Comparison of cobalt-doped crystals that contain germanium by calculated change in volume per atom and substitution energy

Listed below are the change in volume per atom and substitution energy of 7 cobalt-doped crystals that contain germanium, as calculated with r2SCAN+rVV10 in the unnamed plane-wave code.

| crystal | crystal structure | defect | change in volume (%) | substitution energy (eV) |
|---|---|---|---|---|
| Fe3Ge | Fm-3m | Co-doped, cell of 32 atoms | -0.005 | -0.44 |
| MgGeAs2 | I-42d | Co-doped, cell of 40 atoms | -0.811 | 1.75 |
| Ni2Ge | P6_3/mmc | Co-doped, cell of 36 atoms | -0.148 | 0.50 |
| Ge | P4_32_12 | Co-doped, cell of 48 atoms | -0.903 | 2.26 |
| GeO2 | rutile | Co-doped, cell of 24 atoms | -0.870 | 2.53 |
| GeSe | Pnma | Co-doped, cell of 32 atoms | -0.203 | 0.78 |
| CdGeP2 | I-42d | Co-doped, cell of 32 atoms | -1.568 | 1.20 |

Across the table, a higher substitution energy mostly coincides with a smaller change in volume per atom. An exception to this tendency is provided by Co-doped GeO2 and Co-doped CdGeP2: Co-doped GeO2 has the higher substitution energy of the two (2.53 eV against 1.20 eV), yet its change in volume per atom (-0.870 %) is larger than that of Co-doped CdGeP2 (-1.568 %). The change in volume per atom is largest for Co-doped Fe3Ge (-0.005 %) and smallest for Co-doped CdGeP2 (-1.568 %).